**Table of density of states near the Fermi level, maximum atomic spin moment, work function and mean nearest-neighbour distance: films that contain vanadium**

For this sheet I ran PBE calculations in the unnamed code on 10 films that contain vanadium. The table gives the resulting density of states near the Fermi level, maximum atomic spin moment, work function and mean nearest-neighbour distance.

\begin{tabular}{lrrrrrr}
\hline
crystal & crystal structure & film & DOS within 0.2 eV of the Fermi level (states/eV per atom) & max. spin moment of an atom (μB) & work function (eV) & mean nearest-neighbour distance (Å) \\
\hline
VO2(001) & rutile & 4.3 Å & 0.35 & 0.6 & 4.93 & 1.81 \\
TiVO4(100) & I-4m2 & 3.8 Å & 0.56 & 0.5 & 4.74 & 1.81 \\
VSi3C4(11-20) & P3m1 & 4.7 Å & 0.31 & 0.0 & 4.84 & 1.83 \\
ZrTi3VN5(110) & I4mm & 6.5 Å & 0.44 & 0.8 & 2.87 & 2.05 \\
Lu2Sc4V3N9(10-10) & – & 8 Å, Lu at the surface & 0.36 & 0.4 & 3.35 & 2.06 \\
Zr2VN3(10-10) & – & 8 Å, V at the surface & 0.60 & 0.7 & 3.42 & 2.18 \\
V2Ni5Mo3Si5(110) & – & 10 Å, V at the surface & 1.30 & 1.6 & 4.59 & 2.37 \\
VNi2Pd2Si2Ge(010) & – & 12 Å, V at the surface & 0.60 & 2.1 & 3.81 & 2.39 \\
VW2MoSi8(100) & – & 9 Å, V at the surface & 0.62 & 0.8 & 4.20 & 2.55 \\
VPt3(111) & Cu3Au type & 9.1 Å & 1.19 & 1.1 & 5.23 & 2.63 \\
\hline
\end{tabular}

Among these crystals, the maximum atomic spin moment of VNi2Pd2Si2Ge(010) is largest, at 2.1 μB, while that of VSi3C4(11-20) is smallest, at 0.0 μB. Crystals with a larger maximum atomic spin moment mostly have a higher density of states near the Fermi level as well. The tendency does not hold for VNi2Pd2Si2Ge(010) and VPt3(111): although the maximum atomic spin moment of VNi2Pd2Si2Ge(010) (2.1 μB) is larger than that of VPt3(111) (1.1 μB), the density of states near the Fermi level of VNi2Pd2Si2Ge(010) (0.60 states/eV per atom) is lower than that of VPt3(111) (1.19 states/eV per atom).